For 15 point defects in crystals that contain tellurium, the defect formation energy, maximum shift of a host atom and gap between filled and empty levels were calculated with PBE using the unnamed code, and the results are given below.

```
crystal	crystal structure	defect	defect formation energy (eV)	max. shift of a host atom (Å)	gap between filled and empty levels (eV)
CdTe	zinc blende	O interstitial, cell of 33 atoms	-0.09	0.513	0.62
CsLaZnTe3	Cmcm	Te-on-Zn antisite, cell of 36 atoms	1.95	0.530	0.78
NaAgTe	P4/nmm	Te interstitial, cell of 25 atoms	1.73	0.906	0.19
GaSb3Te2Se4	–	Te-on-Sb antisite (next to 6 Se), sheet, cell of 20 atoms	1.16	0.226	0.00
Bi3SbTe6	–	Te-on-Bi antisite (site 2 of 3), sheet, cell of 20 atoms	1.28	0.310	0.00
Cd2TeSe	R3m	Se-on-Te antisite, −1.2% biaxial strain in the (0001) plane, cell of 28 atoms	-0.42	0.133	0.18
TiTeS	–	Ti vacancy, sheet, cell of 35 atoms	3.74	0.156	0.05
In8TeSeS6	Cm	In vacancy (site 3 of 6), cell of 31 atoms	3.11	0.717	0.00
Zn4Te2SeS	Cm	Te-on-S antisite, cell of 32 atoms	0.65	0.240	1.06
Hg5Te2S3	R3m	S vacancy (site 2 of 3), cell of 29 atoms	0.83	2.170	0.00
K5Te3	I4/m	K vacancy (6-fold site), cell of 31 atoms	1.60	0.648	0.00
AgInTe2	I-42d	Te vacancy, cell of 31 atoms	1.66	0.750	0.33
ZnCdTe2	R3m	Te interstitial, cell of 29 atoms	1.56	1.393	0.61
MgZn2Te3	Pmm2	Zn vacancy (site 2 of 3), cell of 23 atoms	2.52	0.239	0.00
GaInCu2Te4	I-4	In interstitial, cell of 33 atoms	1.80	2.258	0.00
```

At 3.74 eV, the Ti vacancy in TiTeS showed the highest defect formation energy of the table. The Se-on-Te antisite in Cd2TeSe showed the lowest defect formation energy, at −0.42 eV. In these results, defect formation energy and gap between filled and empty levels did not appear to be related in any clear way. Of the entries, 3 contain cadmium. Their mean defect formation energy was 0.35 eV, compared with 1.84 eV for the others. The defects were neutral, and their energies were for atoms exchanged with the pure elements.